Films with (11-20) faces compared by ionisation energy and band gap

Using the unnamed code and the PBEsol method, we computed the ionisation energy and band gap for 9 films with (11-20) faces, and the table gathers them in one place.

```
crystal           crystal structure             film  ionisation energy (eV)  band gap (eV)
Ba2Ag2BiP(11-20)              P-6m2            9.4 Å                    3.62          0.541
SiGeSn(11-20)                  P3m1  6.2 Å, H-capped                    4.67          1.265
SnC(11-20)                 wurtzite  7.1 Å, H-capped                    4.77          2.570
Ga3AlAs4(11-20)                 R3m           10.0 Å                    5.03          0.663
ZnCdTe2(11-20)                 P3m1            8.8 Å                    5.39          1.822
GaInP2(11-20)                  P3m1            4.0 Å                    5.69          1.846
MgGaInO4(11-20)                 R3m            5.0 Å                    5.83          1.635
ZnCdSe2(11-20)                 P3m1            6.2 Å                    5.86          1.946
ZnS(11-20)                   P6_3mc            3.8 Å                    6.20          3.029
```

As a rule of thumb, the band gap follows the ionisation energy here. A crystal whose ionisation energy is higher mostly has a band gap that is larger. One exception is MgGaInO4(11-20). Its ionisation energy of 5.83 eV is higher than the 4.77 eV of SnC(11-20), but its band gap, at 1.635 eV, is smaller than that of SnC(11-20), at 2.570 eV. The ionisation energy ranges from 3.62 eV for Ba2Ag2BiP(11-20) up to 6.20 eV for ZnS(11-20).